# Crystals of space group P4/mmm compared by formation energy and density of states near the Fermi level

Below are formation energy and density of states near the Fermi level of 10 crystals of space group P4/mmm, calculated with r2SCAN using GPAW. Mean atomic masses are from the formulas, not from the runs.

| crystal | formation energy (eV/atom) | DOS within 0.2 eV of the Fermi level (states/eV per atom) | mean atomic mass (u) |
|---|---|---|---|
| NbCo6W | 0.064 | 0.8 | 78.79 |
| HfNbW2Mo4 | -0.082 | 0.6 | 127.86 |
| GaPt6Pb | -0.320 | 0.5 | 180.93 |
| Al2SbAs | -0.045 | 0.5 | 62.66 |
| RbCu4S3 | -0.537 | 0.5 | 54.48 |
| SrNb2PbO6 | -2.643 | 0.3 | 57.66 |
| CdPd | -0.466 | 0.3 | 109.41 |
| Ba2SnPbO6 | -2.171 | 0.2 | 69.66 |
| MgTiIn2O6 | -1.856 | 0.2 | 39.78 |
| WMoSi4 | -0.383 | 0.1 | 65.36 |

The highest density of states near the Fermi level belongs to NbCo6W (0.8 states/eV per atom) and the lowest to WMoSi4 (0.1 states/eV per atom). A higher formation energy usually goes with a higher density of states near the Fermi level. Compare WMoSi4 and SrNb2PbO6: the formation energy of WMoSi4 is higher (-0.383 eV/atom against -2.643 eV/atom), while its density of states near the Fermi level is lower (0.1 states/eV per atom against 0.3 states/eV per atom). Averaged over the 3 crystals that contain niobium, the density of states near the Fermi level is 0.6 states/eV per atom, against 0.3 states/eV per atom for the rest. Keep in mind that this type of calculation doesn't establish that every crystal listed can be made. Some are hypothetical.